**Films that contain tantalum: calculated density of states near the Fermi level, surface energy and work function**

The density of states near the Fermi level, surface energy and work function of 10 films that contain tantalum are listed below. They were computed with Quantum ESPRESSO 7.5, using PBEsol.

| crystal | crystal structure | film | DOS within 0.2 eV of the Fermi level (states/eV per atom) | surface energy (J/m²) | work function (eV) |
|---|---|---|---|---|---|
| ZrTa2C3(10-10) | P-3m1 | 11.0 Å | 0.3 | 3.9 | 4.5 |
| TaNb2N3(010) | Cm | 5.9 Å | 0.6 | 3.2 | 4.2 |
| TaWMo(010) | Fmm2 | 4.5 Å | 1.1 | 3.1 | 4.7 |
| TaNbC2(11-20) | P-6m2 | 6.1 Å | 0.4 | 2.8 | 3.8 |
| TaAl(110) | P4/mmm | 7.9 Å | 0.6 | 2.3 | 4.2 |
| TiTaAl3Co(010) | Amm2 | 3.7 Å | 1.0 | 2.1 | 3.7 |
| TaSiC2(11-20) | R3m | 9.6 Å | 0.2 | 2.1 | 4.1 |
| Zr2TaC2N(001) | I4/mmm | 13.7 Å | 0.3 | 1.9 | 3.1 |
| ZrTaC2(110) | P4/mmm | 9.1 Å | 0.2 | 1.7 | 3.6 |
| TaNb2CN2(010) | Imm2 | 8.8 Å | 0.4 | 1.6 | 3.3 |

Of all crystals in the table, ZrTa2C3(10-10) has the highest surface energy, at 3.9 J/m². The lowest surface energy belongs to TaNb2CN2(010), at 1.6 J/m². Crystals with a higher surface energy mostly have a larger work function as well. There are exceptions. ZrTa2C3(10-10) does not fit the pattern when set beside TaWMo(010). Its surface energy is higher (3.9 J/m² against 3.1 J/m²). Its work function is smaller (4.5 eV against 4.7 eV).